The table below lists the elastic constants C11 of 9 crystals that contain nitrogen, calculated with PBE in VASP 6.6.1. The mean atomic mass is determined by the formula of each crystal and is therefore independent of the calculations.

| crystal | C11 (GPa) | mean atomic mass (u) |
|---|---|---|
| ZrHf3N4 (Pm-3m) | 571.5 | 85.34 |
| Hf3CrN4 (Pm-3m) | 539.3 | 80.44 |
| Ta6CN2 (P312) | 474.1 | 125.08 |
| Sc3InN4 (R-3m) | 382.6 | 38.21 |
| TiMoN (R3m) | 377.1 | 52.61 |
| Y2Sc3N5 (I4/mmm) | 358.3 | 38.27 |
| ScGaInN3 (P-3m1) | 344.2 | 45.25 |
| GeSnN2 (R3m) | 204.9 | 54.84 |
| GaIn2Sb2N (P3m1) | 70.7 | 92.81 |

No clear relation between mean atomic mass and elastic constant C11 is apparent in this table. Of all entries, ZrHf3N4 has the highest elastic constant C11 and GaIn2Sb2N the lowest elastic constant C11, at 571.5 GPa and 70.7 GPa respectively.